### Crystals of space group Pmmm: mean nearest-neighbour distance, shear modulus, longitudinal speed of sound and Debye temperature

Values for mean nearest-neighbour distance, shear modulus, longitudinal speed of sound and Debye temperature of 10 crystals of space group Pmmm come from SevenNet-0 calculations run in SevenNet. Calculations like these don't show whether all of these crystals can be made, and some exist only on paper.

```
crystal	mean nearest-neighbour distance (Å)	shear modulus (GPa)	longitudinal speed of sound (km/s)	elastic Debye temperature (K)
ZrSiGeSnO8	1.922	96.32	7.80	624.6
GeSnO4	1.973	93.07	7.07	570.4
Zr2SiSnO8	1.974	86.40	7.79	588.0
Hf2TiNbO8	2.048	77.22	6.57	478.0
TaNbO4	2.024	69.46	6.36	437.6
HfVN2	2.149	57.32	5.98	365.6
Fe2Ni5Cu	2.478	51.34	5.19	364.1
AlRhRu	2.551	35.09	5.65	284.2
AlCoRh	2.505	34.47	5.30	307.0
Cu2AuPd6Sn3	2.771	21.64	3.80	185.4
```

A higher shear modulus usually goes with a higher longitudinal speed of sound. An exception: GeSnO4 has a higher shear modulus than Zr2SiSnO8 (93.07 GPa, 86.40 GPa), and still its longitudinal speed of sound is lower (7.07 km/s, 7.79 km/s). ZrSiGeSnO8 has the highest longitudinal speed of sound (7.80 km/s), Cu2AuPd6Sn3 the lowest (3.80 km/s). The longitudinal speed of sound averages 7.12 km/s over the 5 crystals that contain oxygen and 5.18 km/s over the rest.